### Computed elastic constant C12 and elastic constant C11 for a set of crystals of four elements

For 10 crystals of four elements, the elastic constant C12 and elastic constant C11 were calculated with PET-MAD-S 1.6, using UPET. The results are gathered in the table below.

| crystal | structure | C12 (GPa) | C11 (GPa) |
|---|---|---|---|
| V6AlSiC4 | P-6m2 | 83.1 | 379.6 |
| GaIn5SbN5 | P3m1 | 75.6 | 158.2 |
| GaBSbP | P3m1 | 51.8 | 181.9 |
| Zr2Nb2CN | P4mm | 116.6 | 270.0 |
| ThLaRu6B4 | P6/mmm | 169.7 | 372.8 |
| Al3Ga3As2N4 | P3m1 | 83.2 | 192.1 |
| Ca2Y2Bi2C | P-6m2 | 36.1 | 69.3 |
| Cs2CaZnBr6 | Fm-3m | 17.9 | 42.1 |
| ScAs2S4I | P4/mmm | 53.5 | 81.5 |
| Cs2GeSnCl6 | P4/mmm | 12.2 | 54.1 |

There is a tendency in the table for the elastic constant C11 to be higher where the elastic constant C12 is higher. An exception is Zr2Nb2CN. Its elastic constant C12 (116.6 GPa) is higher than that of V6AlSiC4 (83.1 GPa), while its elastic constant C11 (270.0 GPa) is lower than that of V6AlSiC4 (379.6 GPa). The elastic constant C12 ranges from 12.2 GPa for Cs2GeSnCl6 to 169.7 GPa for ThLaRu6B4.